**Calculated mean nearest-neighbour distance and density of states near the Fermi level of crystals that contain sulfur**

For this part of the work we calculated the mean nearest-neighbour distance and density of states near the Fermi level of 8 crystals that contain sulfur, using HSE06 as implemented in VASP 6.6.1, and the results are collected in the table below. The column for mean atomic mass is derived from the formulas alone and required no calculation.

```
crystal         structure  mean nearest-neighbour distance (Å)  mean atomic mass (u)  DOS within 0.2 eV of the Fermi level (states/eV per atom)
KNbS3    cubic perovskite                               2.6159                    46                                                       0.23
RuS2               rutile                               2.2934                    55                                                       0.24
YS              rock salt                               2.7487                    60                                                       0.38
SrSnS3   cubic perovskite                               2.6975                    61                                                       0.28
ZrS           zinc blende                               2.4722                    62                                                       0.89
ZrS                P4/nmm                               2.6090                    62                                                       0.51
ZrS             NiAs type                               2.6255                    62                                                       0.26
CdHgS2             P4/mmm                               2.7395                    94                                                       0.14
```

Of all the entries, ZrS (zinc blende) shows the highest density of states near the Fermi level, namely 0.89 states/eV per atom, and CdHgS2 the lowest, namely 0.14 states/eV per atom. The mean nearest-neighbour distance and the density of states near the Fermi level do not appear to be connected in any clear way for these crystals. On average, the density of states near the Fermi level is 0.55 states/eV per atom among the 3 crystals that contain zirconium, compared with 0.25 states/eV per atom among the rest of the table.